### Maximum shift of a host atom and outward shift of the neighbours of point defects in crystals that contain silicon

I calculated the maximum shift of a host atom and outward shift of the neighbours of 18 point defects in crystals that contain silicon with GFN1-xTB. The program used was tblite. The results are collected in the table.

```
crystal	crystal structure	defect	max. shift of a host atom (Å)	mean outward shift of neighbours (Å)
Si2Sn	P3m1	Sn vacancy (site 2 of 2), cell of 23 atoms	2.99	-0.8
Si3Sn	P-3m1	Sn vacancy, cell of 31 atoms	2.42	-0.8
ZrSi5N8	I-4	Si vacancy (site 1 of 2), cell of 27 atoms	1.45	-0.2
Si3Sn2	R3m	Si vacancy (site 2 of 6), cell of 29 atoms	0.66	-0.6
SiC2	P3m1	C vacancy (site 1 of 4), −1.2% biaxial strain in the (0001) plane, cell of 23 atoms	0.56	0.4
Si3GeSnC3	P3m1	Ge vacancy, cell of 31 atoms	0.50	-0.4
Si2Ge3Sn	I-4m2	Sn vacancy, cell of 29 atoms	0.40	-0.4
Si3Ge5Sn2	C2	Si vacancy (site 2 of 2), cell of 29 atoms	0.36	-0.2
Si7SnC8	Pm	C-on-Si antisite (site 5 of 7), cell of 32 atoms	0.28	-0.2
Si2Ge4SnPb	I-4	Pb vacancy, cell of 31 atoms	0.28	-0.3
Si5Ge6Sn	Cm	Sn-on-Si antisite (site 4 of 5), cell of 36 atoms	0.18	0.2
SiGe3	Cm	Ge vacancy (site 8 of 9), cell of 35 atoms	0.18	-0.1
SiGe2	P3m1	Si vacancy (site 1 of 2), cell of 23 atoms	0.12	-0.1
Si3Ge	Cmcm	Si-on-Ge antisite, +2.4% biaxial strain in the (010) plane, cell of 32 atoms	0.06	-0.1
SiGe	P-3m1	Si-on-Ge antisite, cell of 36 atoms	0.05	0.0
Si4Ge3Sn	P3m1	Ge-on-Si antisite (next to 4 Ge), cell of 32 atoms	0.04	0.0
SiGe7	Amm2	Si-on-Ge antisite (site 2 of 5), cell of 32 atoms	0.03	0.0
Co4Si3Ge	R3	Si-on-Ge antisite, cell of 32 atoms	0.02	0.0
```

Crystals with a larger outward shift of the neighbours tend to have a smaller maximum shift of a host atom. This is a general trend and not a strict rule. The trend does not hold for the C vacancy in SiC2 and the Si vacancy in SiGe2. The C vacancy in SiC2 has an outward shift of the neighbours of 0.4 Å, while the Si vacancy in SiGe2 has -0.1 Å. However, the C vacancy in SiC2 has a maximum shift of a host atom of 0.56 Å, which is larger than the 0.12 Å of the Si vacancy in SiGe2. I split the table into two groups. The 12 crystals that contain germanium have a mean maximum shift of a host atom of 0.18 Å. For the rest, the mean is 1.39 Å. Of all crystals in the table, the Sn vacancy in Si2Sn has the largest maximum shift of a host atom, at 2.99 Å. The Si-on-Ge antisite in Co4Si3Ge has the smallest maximum shift of a host atom, at 0.02 Å.